Table of crystals that contain palladium with net spin moment per atom, Fermi velocity and density of states near the Fermi level

Below are 11 crystals that contain palladium with their net spin moment per atom, Fermi velocity and density of states near the Fermi level. All values are calculated: PBE, run in FLEUR.

| crystal | net moment per atom (μB) | mean Fermi velocity (×10⁵ m/s) | DOS within 0.2 eV of the Fermi level (states/eV per atom) |
|---|---|---|---|
| NiPd (NiAs type) | 0.5 | 2.20 | 1.82 |
| FePdB2 (Amm2) | 0.4 | 3.64 | 0.39 |
| CoPd2Pt (Cm) | 0.7 | 2.94 | 1.12 |
| NiPdPt2 (Pmmm) | 0.4 | 2.73 | 1.55 |
| MnFePd2 (I-4m2) | 0.2 | 3.15 | 0.67 |
| FePd (CsCl type) | 1.7 | 2.80 | 1.40 |
| FePd3 (Fm-3m) | 1.0 | 3.04 | 0.67 |
| CoNi2Pd (C2/m) | 0.9 | 2.56 | 1.25 |
| CoPdPt (I4mm) | 0.9 | 3.87 | 0.96 |
| MnCoPd (P3m1) | 1.9 | 2.43 | 1.26 |
| Co2Pd (I4/mmm) | 1.3 | 3.64 | 0.90 |

MnCoPd has the largest net spin moment per atom in the table, 1.9 μB. MnFePd2 has the smallest, 0.2 μB. The density of states near the Fermi level and the net spin moment per atom show no clear connection here. Compare CoNi2Pd and MnCoPd: density of states near the Fermi level 1.25 states/eV per atom and 1.26 states/eV per atom, nearly equal. Net spin moment per atom 0.9 μB and 1.9 μB, clearly apart.